Minimum direct gaps in crystals of space group R-3m

The table holds calculated minimum direct gaps. It covers 9 crystals of space group R-3m. The calculations used PBE in FLEUR. Structures: relaxed first with PBEsol, a separate method. The mean atomic mass is taken directly from the formula.

| crystal | minimum direct gap (eV) | mean atomic mass (u) |
|---|---|---|
| ScAgO2 | 2.76 | 46.2 |
| AgBiO2 | 2.08 | 87.2 |
| Na2HCl | 4.15 | 20.6 |
| AlIn3Cd2O8 | 1.25 | 51.7 |
| Cu2O | 1.17 | 47.7 |
| MgS2 | 1.11 | 29.5 |
| KLuS2 | 3.09 | 69.5 |
| B | 1.76 | 10.8 |
| CsKCl2 | 5.08 | 60.7 |

Sorting by minimum direct gap gives no clear order in the mean atomic mass. Split the table. The 4 crystals that contain oxygen average 1.81 eV in minimum direct gap. The others average 3.04 eV.